## Calculated shear modulus, density, mean nearest-neighbour distance and formation energy of crystals that contain selenium

The shear modulus, density, mean nearest-neighbour distance and formation energy given here for 18 crystals that contain selenium were obtained by calculation, with MACE-MPA-0 as the method and MACE as the code. The calculations say nothing about whether each of these crystals can be made, and a number of them exist only on paper.

| crystal | structure | shear modulus (GPa) | density (g/cm³) | mean nearest-neighbour distance (Å) | formation energy (eV/atom) |
|---|---|---|---|---|---|
| Mg3Se2S | I-4m2 | 18.2 | 2.815 | 2.54 | -1.3065 |
| Mg3TeSe2 | Cmc2_1 | 16.0 | 3.389 | 2.64 | -1.1402 |
| BeSe | wurtzite | 45.4 | 4.080 | 2.26 | -0.7987 |
| Mg2ZnCdSe4 | I-42m | 18.1 | 4.175 | 2.55 | -0.9602 |
| Mg5ZnSe6 | Cmmm | 40.8 | 4.438 | 2.73 | -1.1078 |
| Sn4Se3S5 | R3m | 22.5 | 4.748 | 2.64 | -0.3771 |
| ScAl2InSe6 | R3 | 24.0 | 4.946 | 2.60 | -0.8861 |
| Mn2HgSe2S | Imm2 | 10.4 | 5.258 | 2.53 | -0.3621 |
| LaYSe3 | P3m1 | 12.6 | 5.338 | 2.93 | -1.8615 |
| Cs2Y2Hg2Se5S | Amm2 | 14.3 | 5.446 | 2.84 | -1.2517 |
| Zn3HgSe2S2 | Cm | 22.2 | 5.464 | 2.43 | -0.5898 |
| MgSn3Se4 | Pm-3m | 19.7 | 5.514 | 2.97 | -0.5817 |
| Mn2Hg2SeS3 | R3m | 11.6 | 5.572 | 2.48 | -0.3310 |
| ZnNiSe2 | R-3m | 32.0 | 6.665 | 2.55 | -0.2513 |
| AgTe2Se | I4/mmm | 19.7 | 6.949 | 2.94 | -0.0471 |
| Pb2SeS | R-3m | 22.6 | 7.595 | 3.04 | -0.5580 |
| CdPb2Se3 | P-3m1 | 18.1 | 7.610 | 3.00 | -0.5390 |
| TaRuSe4 | P2_1/c | 50.1 | 8.374 | 2.52 | -0.3546 |

Within this set of crystals, the formation energy does not depend on the shear modulus in any evident manner. Averaged over the 4 crystals that contain mercury, the shear modulus is 14.6 GPa. For the rest of the table the mean is 25.7 GPa. Looking at the shear modulus column, TaRuSe4 stands at the top with 50.1 GPa, whereas Mn2HgSe2S, at 10.4 GPa, has the lowest shear modulus of the table. The crystals Mg3Se2S and CdPb2Se3 have nearly the same shear modulus (18.2 GPa and 18.1 GPa) but clearly different values of formation energy, -1.3065 eV/atom and -0.5390 eV/atom respectively.